**Calculated density of states near the Fermi level and defect formation energy of point defects in crystals that contain platinum**

For 15 point defects in crystals that contain platinum, the density of states near the Fermi level and defect formation energy listed here come from calculations with PBE, carried out in VASP.

| crystal | crystal structure | defect | DOS within 0.4 eV of the Fermi level (states/eV per atom) | defect formation energy (eV) |
|---|---|---|---|---|
| Pt4Ru | I4/mmm | Pt-on-Ru antisite, cell of 25 atoms | 1.36 | 0.151 |
| VPt3 | Cu3Au type | V vacancy, cell of 31 atoms | 1.04 | −0.364 |
| FePt3 | P4/mmm | Fe vacancy, cell of 31 atoms | 0.98 | 0.514 |
| ScPt3 | Cu3Au type | Sc vacancy, cell of 31 atoms | 0.74 | 0.859 |
| GaPt6Sn | P4/mmm | Sn vacancy, cell of 31 atoms | 0.64 | 2.698 |
| HfPtBi | I4mm | Hf interstitial, cell of 28 atoms | 0.63 | 2.016 |
| PtIrW2 | Pmm2 | Pt-on-W antisite (site 2 of 2), cell of 32 atoms | 0.61 | 0.461 |
| Ti4Al7Pt | Pmmm | Ti vacancy (next to 10 Al and 2 Ti), cell of 23 atoms | 0.61 | 2.014 |
| Ti4NiPt3Si8 | Pm | Ti vacancy (next to 2 Pt and 6 Si), cell of 31 atoms | 0.59 | 1.912 |
| Al4CuPtIr2 | Pm | Cu-on-Pt antisite, cell of 32 atoms | 0.44 | 1.101 |
| Zn2Cd4PdPt | Pmm2 | Cd vacancy (site 1 of 4), cell of 31 atoms | 0.35 | 0.622 |
| Pt2Si3 | P6_3/mmc | Si vacancy (4-fold site), cell of 29 atoms | 0.31 | 0.736 |
| Ni5Pt3Si8 | Cm | Ni vacancy (site 4 of 4), cell of 31 atoms | 0.30 | 1.490 |
| Li2PtSb | F-43m | Li-on-Pt antisite, cell of 32 atoms | 0.28 | 0.596 |
| Co2PtSi6 | Immm | Pt interstitial, cell of 37 atoms | 0.23 | 0.440 |

The defect formation energy and the density of states near the Fermi level show no clear connection in this table. At one end of the range stands the Sn vacancy in GaPt6Sn, whose defect formation energy of 2.698 eV is the highest here. At the other end is the V vacancy in VPt3, with −0.364 eV. The defect energies assume neutral defects and atoms that are exchanged with the pure elements.